A comparison of surface energy, work function and density of states near the Fermi level across films with (11-20) faces

The surface energy, work function and density of states near the Fermi level of 10 films with (11-20) faces are given in the table below. None of these values is measured: each was calculated with PBE in VASP 6.6.1.

```
crystal	crystal structure	film	surface energy (J/m²)	work function (eV)	DOS within 0.2 eV of the Fermi level (states/eV per atom)
Na6SiTe(11-20)	P-6m2	13.3 Å	0.3	2.8	0.3
ZrHfNbN3(11-20)	P3m1	6.4 Å	2.5	3.1	0.5
Zr2CS(11-20)	P6_3/mmc	8.6 Å	2.2	3.2	0.5
Ti4Al2CN(11-20)	P-3m1	6.1 Å	2.3	3.3	0.7
NbN(11-20)	NiAs type	10.4 Å	2.5	3.8	0.4
Mo2C(11-20)	P-3m1	4.6 Å	3.0	4.0	1.0
NbMoCN(11-20)	P3m1	4.4 Å	2.6	4.0	0.4
LiAuSn(11-20)	P6_3/mmc	4.7 Å	0.6	4.1	0.6
Nb2WCN2(11-20)	P3m1	7.4 Å	3.0	4.2	0.6
WC(11-20)	WC type	5.8 Å	3.7	4.7	0.6
```

The work function is largest for WC(11-20), at 4.7 eV, and smallest for Na6SiTe(11-20), at 2.8 eV. Crystals whose surface energy is higher mostly turn out to have a larger work function as well. ZrHfNbN3(11-20) goes against this. Its surface energy is higher than that of LiAuSn(11-20) (2.5 J/m² against 0.6 J/m²), yet its work function is smaller (3.1 eV against 4.1 eV).